Below are mBJ values of gap between filled and empty levels and maximum atomic spin moment for 10 point defects in crystals that contain strontium, obtained with VASP. The underlying crystal structures were obtained by relaxation with r2SCAN.

```json
[
  {"crystal": "SrTiO3", "crystal structure": "cubic perovskite", "defect": "Mn-doped, cell of 40 atoms", "gap between filled and empty levels (eV)": 2.47, "max. spin moment of an atom (μB)": 2.509},
  {"crystal": "SrF2", "crystal structure": "fluorite", "defect": "Ag-doped, cell of 24 atoms", "gap between filled and empty levels (eV)": 2.04, "max. spin moment of an atom (μB)": 0.710},
  {"crystal": "SrCaO2", "crystal structure": "R-3m", "defect": "As-doped, cell of 28 atoms", "gap between filled and empty levels (eV)": 1.54, "max. spin moment of an atom (μB)": 0.418},
  {"crystal": "Sr3GeO5", "crystal structure": "P-43m", "defect": "Bi-doped, cell of 36 atoms", "gap between filled and empty levels (eV)": 1.36, "max. spin moment of an atom (μB)": 0.213},
  {"crystal": "SrMg2N2", "crystal structure": "P4mm", "defect": "25% Cu", "gap between filled and empty levels (eV)": 1.15, "max. spin moment of an atom (μB)": 0.454},
  {"crystal": "Sr2ZnN2", "crystal structure": "I4/mmm", "defect": "Bi-doped, cell of 25 atoms", "gap between filled and empty levels (eV)": 0.70, "max. spin moment of an atom (μB)": 0.296},
  {"crystal": "Sr2ZrTiO6", "crystal structure": "I4/m", "defect": "16.7% N", "gap between filled and empty levels (eV)": 0.00, "max. spin moment of an atom (μB)": 0.705},
  {"crystal": "SrCaOsH6", "crystal structure": "F-43m", "defect": "Re-doped, cell of 36 atoms", "gap between filled and empty levels (eV)": 0.00, "max. spin moment of an atom (μB)": 0.891},
  {"crystal": "Sr2NiMoO6", "crystal structure": "I4/m", "defect": "8.33% N", "gap between filled and empty levels (eV)": 0.00, "max. spin moment of an atom (μB)": 1.759},
  {"crystal": "Sr2HfSnO6", "crystal structure": "I4/m", "defect": "In-doped, cell of 40 atoms", "gap between filled and empty levels (eV)": 0.00, "max. spin moment of an atom (μB)": 0.174}
]
```

The gap between filled and empty levels appears unrelated to the maximum atomic spin moment within this set. Similar maximum atomic spin moment (0.710 μB for Ag-doped SrF2, 0.705 μB for Sr2ZrTiO6 with 16.7% N) does not imply similar gap between filled and empty levels here: 2.04 eV against 0.00 eV.